### Effective electron mass and band gap of crystals of space group Cm

Calculations with PW91 in GPAW gave the effective electron mass and band gap of 10 crystals of space group Cm shown in the table. Before the property calculations, each structure was relaxed with PBE. Calculations like these do not establish that every listed crystal can be made. Some are known only on paper.

```json
[
  {"crystal": "Na2LiC3N3O3", "electron mass (mₑ)": 0.669, "band gap (eV)": 4.590},
  {"crystal": "ScAl2GaN4", "electron mass (mₑ)": 0.285, "band gap (eV)": 2.960},
  {"crystal": "Zn2Al3InO8", "electron mass (mₑ)": 0.287, "band gap (eV)": 2.135},
  {"crystal": "Al3Ga2InN6", "electron mass (mₑ)": 0.213, "band gap (eV)": 1.974},
  {"crystal": "AlGa2InO6", "electron mass (mₑ)": 0.231, "band gap (eV)": 1.672},
  {"crystal": "Zn6TeSO4", "electron mass (mₑ)": 0.123, "band gap (eV)": 0.918},
  {"crystal": "ZnBe2Cd4HgSe8", "electron mass (mₑ)": 0.088, "band gap (eV)": 0.646},
  {"crystal": "ZnCd3Se4", "electron mass (mₑ)": 0.062, "band gap (eV)": 0.582},
  {"crystal": "Cd2TeS", "electron mass (mₑ)": 0.065, "band gap (eV)": 0.412},
  {"crystal": "Zn2CdHgTe4", "electron mass (mₑ)": 0.036, "band gap (eV)": 0.319}
]
```

The largest value of effective electron mass belongs to Na2LiC3N3O3 (0.669 mₑ), the smallest to Zn2CdHgTe4 (0.036 mₑ). A larger effective electron mass mostly goes with a larger band gap. Zn2Al3InO8 and ScAl2GaN4 do not follow this tendency. The effective electron mass of Zn2Al3InO8 is larger (0.287 mₑ vs. 0.285 mₑ), yet its band gap is smaller than that of ScAl2GaN4 (2.135 eV vs. 2.960 eV). The 3 crystals that contain nitrogen have a mean effective electron mass of 0.389 mₑ. For the others, the mean is 0.127 mₑ.